## Lattice parameter b, mean nearest-neighbour distance and lattice parameter c of crystals of space group P1 that contain oxygen

For 6 crystals of space group P1 that contain oxygen I calculated the lattice parameter b, mean nearest-neighbour distance and lattice parameter c with PET-OMAD-S+D3(BJ), using UPET 0.3.1, and collected the results below. The mean atomic mass column isn't a calculated result. It follows directly from the formula.

| crystal | mean atomic mass (u) | b (Å) | mean nearest-neighbour distance (Å) | c (Å) |
|---|---|---|---|---|
| H2SO3 | 13.7 | 4.78 | 1.1886 | 5.82 |
| H2SeO3 | 21.5 | 4.96 | 1.2210 | 5.73 |
| Li4AlGa3O8 | 24.5 | 5.33 | 1.8437 | 6.28 |
| NaLi3VInO6 | 25.5 | 5.63 | 1.8395 | 5.78 |
| ScAlGa2O6 | 30.7 | 6.23 | 1.8495 | 6.66 |
| Na3LiVInO6 | 28.1 | 6.26 | 1.9076 | 6.11 |

Crystals with a larger mean nearest-neighbour distance mostly have a larger lattice parameter b as well, though not in every case. Li4AlGa3O8 and NaLi3VInO6 go against this. Li4AlGa3O8 has the larger mean nearest-neighbour distance of the two (1.8437 Å against 1.8395 Å), yet its lattice parameter b is smaller: 5.33 Å against 5.63 Å. Na3LiVInO6 has the largest mean nearest-neighbour distance in the table at 1.9076 Å, and H2SO3 the smallest at 1.1886 Å.

One caveat: these calculations say nothing about whether every crystal here can be made, and some are known only on paper.